**Maximum atomic spin moment and gap between filled and empty levels for a set of point defects in crystals that contain hafnium**

Given: the maximum atomic spin moment and gap between filled and empty levels of 11 point defects in crystals that contain hafnium, as calculated with PBE0 in VASP 6.6.1. The structures had been relaxed beforehand with a different method, PBEsol.

```
crystal     crystal structure                                      defect  max. spin moment of an atom (μB)  gap between filled and empty levels (eV)
ZrHfO4                  P-4m2                  Ta-doped, cell of 24 atoms                             0.717                                     1.706
Ba3Hf2SnO9             P4/mmm                                     5.56% N                             0.658                                     0.000
HfTi3O8                  P2/m  Ti vacancy (site 1 of 2), cell of 23 atoms                             0.616                                     1.480
Sr2HfTiO6                I4/m                                     8.33% N                             0.601                                     0.000
HfTiO4                 Pmc2_1                  In-doped, cell of 24 atoms                             0.561                                     1.760
ZrHf2TiO8               P-42m           Li interstitial, cell of 25 atoms                             0.466                                     0.000
Hf3TiO8                 I-42m                  Ta-doped, cell of 24 atoms                             0.447                                     0.000
ZrHfTi2O8                Cmm2                                     12.5% P                             0.352                                     1.761
HfO2                   P2_1/c                                       25% Y                             0.309                                     0.000
Hf2GeO6                  C222                  In-doped, cell of 36 atoms                             0.188                                     1.072
HfSiO4                  F-43m                  Al-doped, cell of 24 atoms                             0.159                                     0.000
```

Ta-doped ZrHfO4 has the largest maximum atomic spin moment in the table, 0.717 μB. Al-doped HfSiO4 has the smallest maximum atomic spin moment, 0.159 μB. Sorting by maximum atomic spin moment does not sort the crystals by gap between filled and empty levels in any clear way.